### Films that contain aluminium: calculated band gap and electron affinity

The table lists the band gap and electron affinity of 16 films that contain aluminium, calculated with PBEsol in Quantum ESPRESSO.

```
crystal             crystal structure                     film  band gap (eV)  electron affinity (eV)
AlPO4(110)                     C222_1                   10.2 Å          5.140                     3.0
CaAl2O4(010)                   P2_1/m                    9.4 Å          4.028                     1.4
Al3GaO6(100)                        –  12 Å, Ga at the surface          3.725                     3.5
AlCuSe2(110)                    I-42d                    3.9 Å          2.452                     3.4
AlGa2N3(100)                   Cmc2_1                   14.2 Å          2.378                     3.7
ScAlIn2N4(11-20)                    –   7 Å, Al at the surface          1.419                     4.2
Al2GaAs2P(100)                   Imm2                    7.9 Å          1.037                     4.3
AlIn4As5(11-20)                   R3m                    8.5 Å          1.018                     4.0
InAlN2(010)                         –  12 Å, In at the surface          0.983                     4.2
Al3In2As5(100)                  I-4m2                    8.3 Å          0.954                     4.2
Sc4Al2Ga3N9(10-10)                  –   8 Å, Al at the surface          0.648                     4.7
Al2SbAs(11-20)                   P3m1                    6.3 Å          0.520                     4.6
AlSb(110)                 zinc blende                   15.2 Å          0.459                     4.4
AlInAg2Se4(100)                   I-4                   15.0 Å          0.432                     5.3
GaAlP2(11-20)                     R3m                    5.8 Å          0.389                     5.2
Al5As4P(100)                      I-4                   13.4 Å          0.342                     4.5
```

As a rule, though not always, a larger band gap comes with a smaller electron affinity. Compare ScAlIn2N4(11-20) and AlIn4As5(11-20): the band gap is larger for ScAlIn2N4(11-20) (1.419 eV as opposed to 1.018 eV), yet the electron affinity of ScAlIn2N4(11-20) is larger, at 4.2 eV against 4.0 eV. Crystals that contain oxygen, of which there are 3, have a mean electron affinity of 2.6 eV. The rest average 4.4 eV. Of the crystals listed, AlInAg2Se4(100) has the largest electron affinity (5.3 eV) and CaAl2O4(010) the smallest (1.4 eV).